Overview of films with (10-10) faces with calculated work function, density of states near the Fermi level and mean nearest-neighbour distance

We calculate the work function, density of states near the Fermi level and mean nearest-neighbour distance of 11 films with (10-10) faces with PBE, using GPAW, and collect the values in the table below.

```json
[
  {"crystal": "Ta2VC3(10-10)", "crystal structure": "P-3m1", "film": "10.8 Å", "work function (eV)": 4.2, "DOS within 0.2 eV of the Fermi level (states/eV per atom)": 0.39, "mean nearest-neighbour distance (Å)": 2.0710},
  {"crystal": "Ta4Nb2C3(10-10)", "crystal structure": "–", "film": "8 Å, Nb at the surface", "work function (eV)": 3.3, "DOS within 0.2 eV of the Fermi level (states/eV per atom)": 0.79, "mean nearest-neighbour distance (Å)": 2.1515},
  {"crystal": "Fe2Ni(10-10)", "crystal structure": "P-3m1", "film": "10.5 Å", "work function (eV)": 4.2, "DOS within 0.2 eV of the Fermi level (states/eV per atom)": 1.07, "mean nearest-neighbour distance (Å)": 2.3996},
  {"crystal": "NiCu(10-10)", "crystal structure": "R-3m", "film": "3.6 Å", "work function (eV)": 4.8, "DOS within 0.2 eV of the Fermi level (states/eV per atom)": 1.28, "mean nearest-neighbour distance (Å)": 2.4159},
  {"crystal": "Al6CuPt2(10-10)", "crystal structure": "P-3m1", "film": "14.3 Å", "work function (eV)": 4.3, "DOS within 0.2 eV of the Fermi level (states/eV per atom)": 0.41, "mean nearest-neighbour distance (Å)": 2.5104},
  {"crystal": "MnFeTe2(10-10)", "crystal structure": "P-3m1", "film": "3.6 Å", "work function (eV)": 4.5, "DOS within 0.2 eV of the Fermi level (states/eV per atom)": 0.92, "mean nearest-neighbour distance (Å)": 2.6684},
  {"crystal": "GaSn(10-10)", "crystal structure": "NiAs type", "film": "15.3 Å", "work function (eV)": 4.1, "DOS within 0.2 eV of the Fermi level (states/eV per atom)": 0.40, "mean nearest-neighbour distance (Å)": 2.8162},
  {"crystal": "LiAuSn(10-10)", "crystal structure": "–", "film": "8 Å, Sn at the surface", "work function (eV)": 4.5, "DOS within 0.2 eV of the Fermi level (states/eV per atom)": 0.31, "mean nearest-neighbour distance (Å)": 2.8303},
  {"crystal": "Al(10-10)", "crystal structure": "–", "film": "7 Å, Al at the surface", "work function (eV)": 4.2, "DOS within 0.2 eV of the Fermi level (states/eV per atom)": 0.44, "mean nearest-neighbour distance (Å)": 2.8312},
  {"crystal": "CaGa2(10-10)", "crystal structure": "P6_3/mmc", "film": "15.7 Å", "work function (eV)": 4.4, "DOS within 0.2 eV of the Fermi level (states/eV per atom)": 0.51, "mean nearest-neighbour distance (Å)": 2.8324},
  {"crystal": "Ba3Al3SiGe2(10-10)", "crystal structure": "R32", "film": "8.7 Å", "work function (eV)": 3.3, "DOS within 0.2 eV of the Fermi level (states/eV per atom)": 0.59, "mean nearest-neighbour distance (Å)": 2.8364}
]
```

The density of states near the Fermi level does not follow the mean nearest-neighbour distance in any clear way here. The largest mean nearest-neighbour distance belongs to Ba3Al3SiGe2(10-10) (2.8364 Å), the smallest to Ta2VC3(10-10) (2.0710 Å).